Results for crystals of two elements: volume per atom, band gap and density

The volume per atom, band gap and density of 17 crystals of two elements were computed at the PBE+D3 level with SIESTA 5.4.2. The table below gives the results. Mean atomic masses were taken from the chemical formulas, not from the calculations.

```
crystal	structure	volume per atom (Å³)	mean atomic mass (u)	band gap (eV)	density (g/cm³)
KBr	rock salt	36.71	59.5	4.512	2.69
CdI2	R3m	36.19	122.1	2.300	5.60
Sb2Te3	R-3m	33.06	125.3	0.000	6.29
HgSe	zinc blende	29.66	139.8	0.000	7.82
GaSe	P-6m2	25.47	74.3	0.680	4.85
SnS2	CdI2 type	23.59	60.9	1.125	4.29
ZnSe	wurtzite	23.31	72.2	1.457	5.14
AlCl3	C2/m	23.00	33.3	4.987	2.41
BeTe	wurtzite	22.29	68.3	2.881	5.09
GaS	P6_3mc	22.25	50.9	1.583	3.80
HgO	P3_221	15.98	108.3	0.628	11.25
GeO2	P3_221	13.62	34.9	2.899	4.25
MgF2	rutile	11.42	20.8	6.666	3.02
ZnO	rock salt	9.87	40.7	0.998	6.85
Al2O3	R-3c	8.68	20.4	5.913	3.90
Al2O3	Cmcm	8.30	20.4	4.243	4.08
Li2O	antifluorite	8.10	10.0	5.045	2.04
```

The band gap mostly fell as the density rose across the table. CdI2 and GaSe went against this tendency. CdI2 had the higher density (5.60 g/cm³ against 4.85 g/cm³), yet its band gap (2.300 eV) was larger than that of GaSe (0.680 eV). The highest density in the table belonged to HgO (11.25 g/cm³), the lowest to Li2O (2.04 g/cm³).